The table gives calculated mean nearest-neighbour distance and density for 11 crystals of space group I-4. The calculations were done in UPET 0.3.1 at the PET-OMat-S level. Unlike the other columns, the mean atomic mass is taken from the formula and not from the calculations.

| crystal | mean nearest-neighbour distance (Å) | density (g/cm³) | mean atomic mass (u) |
|---|---|---|---|
| LiGeBO4 | 1.6029 | 3.5 | 22.1 |
| LiSnBO4 | 1.6312 | 4.1 | 28.6 |
| LiPbBO4 | 1.6464 | 5.6 | 41.3 |
| Zr2SiGeO8 | 1.8012 | 5.5 | 34.3 |
| AlInCu2S4 | 2.3238 | 4.1 | 49.6 |
| NiCu2SnSe4 | 2.3961 | 5.7 | 77.5 |
| Hf2NbGaO8 | 1.9418 | 8.2 | 54.0 |
| ZnCu2PbS4 | 2.3509 | 5.2 | 66.0 |
| AlIn4Sb5 | 2.7878 | 5.2 | 109.5 |
| AlGaAg2S4 | 2.3562 | 4.2 | 55.1 |
| BaSrTiSnO6 | 2.1553 | 6.0 | 48.8 |

Crystals with a higher mean atomic mass mostly also have a larger mean nearest-neighbour distance. This does not hold for LiPbBO4 and Zr2SiGeO8, though: the mean atomic mass of LiPbBO4 is higher (41.3 u compared with 34.3 u), yet its mean nearest-neighbour distance is smaller than that of Zr2SiGeO8 (1.6464 Å compared with 1.8012 Å). Calculations like these do not tell us whether all of these crystals can actually be made, and some of them exist only on paper.